**Table of mean nearest-neighbour distance and maximum zone-centre phonon frequency without LO shift for crystals of space group P-6m2**

Listed in this table are 9 crystals of space group P-6m2, together with their mean nearest-neighbour distance and maximum zone-centre phonon frequency without LO shift. All values were calculated with MACE-MPA-0 using MACE.

| crystal | mean nearest-neighbour distance (Å) | max. phonon at Γ, no LO shift (cm⁻¹) |
|---|---|---|
| NiPtRu6 | 2.6564 | 228.1 |
| BaLa3As3S | 2.9580 | 240.9 |
| FeCu2Se3 | 2.3795 | 241.4 |
| Ba6TeCN2 | 2.8948 | 352.3 |
| MgSnN2 | 2.1542 | 441.3 |
| La2HfN2O2 | 2.2883 | 539.7 |
| VMoN2 | 2.1239 | 569.1 |
| YNbSN2 | 2.2326 | 683.5 |
| Sc2AlGaO6 | 1.9564 | 709.1 |

Crystals with a higher maximum zone-centre phonon frequency without LO shift tend, on the whole, to have a smaller mean nearest-neighbour distance. The tendency does not hold for BaLa3As3S and NiPtRu6. With a maximum zone-centre phonon frequency without LO shift of 240.9 cm⁻¹, BaLa3As3S lies above NiPtRu6 at 228.1 cm⁻¹, yet the mean nearest-neighbour distance of BaLa3As3S is larger, with 2.9580 Å against 2.6564 Å.